Volume per atom, effective electron mass and density for crystals that contain germanium

The volume per atom, effective electron mass and density below were calculated for 8 crystals that contain germanium with WC, using SIESTA 5.4.2. Mean atomic mass comes from the formula, not from the calculations.

```
crystal     structure  volume per atom (Å³)  electron mass (mₑ)  density (g/cm³)  mean atomic mass (u)
Sc2SiGeO7          Cm                  11.9                 2.4             3.83                  27.5
Si9Ge             R3m                  20.6                 0.3             2.63                  32.5
GeO2           P3_221                  13.1                 0.4             4.41                  34.9
ZrGe2N4           R3m                  11.6                 0.1             5.98                  41.8
HfGeO4          I-4m2                  12.5                 0.5             6.97                  52.5
GeSe2          P3_121                  26.7                 0.5             4.79                  76.9
GeSn3Se8           C2                  30.1                 0.2             4.87                  88.4
Cs2GeSnBr6       P4/m                  35.8                 0.1             4.35                  93.7
```

The volume per atom is largest for Cs2GeSnBr6, at 35.8 Å³, and smallest for ZrGe2N4, at 11.6 Å³. Crystals with a higher mean atomic mass mostly have a larger volume per atom as well. Compare ZrGe2N4 with Si9Ge. With 41.8 u, ZrGe2N4 has the higher mean atomic mass (against 32.5 u), yet its volume per atom of 11.6 Å³ is smaller than the 20.6 Å³ of Si9Ge. Averaged over the 3 crystals that contain oxygen, the volume per atom is 12.5 Å³. Over the remaining crystals it is 25.0 Å³.